**Crystals that contain niobium: transverse speed of sound and Grüneisen parameter**

Calculated with PET-OMAD-S in UPET 0.3.1, the transverse speed of sound and Grüneisen parameter of 11 crystals that contain niobium are set out below.

| crystal | structure | transverse speed of sound (km/s) | Grüneisen parameter at 300 K |
|---|---|---|---|
| TaNbW2 | F-43m | 2.0 | 1.659 |
| NbW | CsCl type | 2.1 | 1.739 |
| NbMo | CsCl type | 2.4 | 1.629 |
| NbRuSb | half-Heusler | 2.6 | 1.676 |
| Nb3Ir | Pm-3n | 2.7 | 1.665 |
| TiNbRu2 | Heusler | 2.7 | 1.935 |
| Nb3Os | Pm-3n | 2.8 | 1.349 |
| NbAlIr2 | P4/mmm | 2.8 | 2.193 |
| TiTaNbC3 | I4mm | 4.2 | 1.627 |
| NbB | Cmcm | 4.7 | 1.533 |
| ZrNb2B6 | R-3m | 5.4 | 1.691 |

The Grüneisen parameter ranges from 1.349 for Nb3Os to 2.193 for NbAlIr2. No clear pattern links the transverse speed of sound to the Grüneisen parameter in these data.